Calculated formation energy, effective hole mass and minimum direct gap of crystals of space group P-3m1

The table below lists the formation energy, effective hole mass and minimum direct gap of 10 crystals of space group P-3m1. I calculate all values with PBEsol in ABINIT 10.8.3.

\begin{tabular}{lrrr}
\hline
crystal & formation energy (eV/atom) & hole mass (mₑ) & minimum direct gap (eV) \\
\hline
ScGa2InO6 & -2.2812 & 2.1 & 2.3 \\
Al2GaInO6 & -2.3863 & 1.5 & 2.8 \\
K3I2Cl & -1.7471 & 1.1 & 3.8 \\
YGa5N6 & -0.3857 & 1.0 & 0.8 \\
Hf2SnO6 & -2.8593 & 1.0 & 3.1 \\
Sc2GaInO6 & -2.5349 & 0.7 & 2.2 \\
KLiNb2Se4 & -1.0871 & 0.6 & 1.3 \\
Al2GaInS6 & -0.7360 & 0.3 & 1.0 \\
Mg3P2 & -0.6509 & 0.3 & 1.8 \\
CaMg2Bi2 & -0.5751 & 0.1 & 0.5 \\
\hline
\end{tabular}

On the whole, the minimum direct gap falls as the formation energy rises: where the formation energy is higher, the minimum direct gap tends to be smaller. Compare K3I2Cl with Sc2GaInO6. The formation energy is -1.7471 eV/atom for K3I2Cl and -2.5349 eV/atom for Sc2GaInO6. The minimum direct gap is 3.8 eV and 2.2 eV. So K3I2Cl has the higher formation energy and yet the larger minimum direct gap. CaMg2Bi2 has the smallest minimum direct gap, 0.5 eV, and K3I2Cl the largest, 3.8 eV. Averaged over the crystals that contain oxygen, 4 in all, the minimum direct gap is 2.6 eV. For the rest it is 1.5 eV.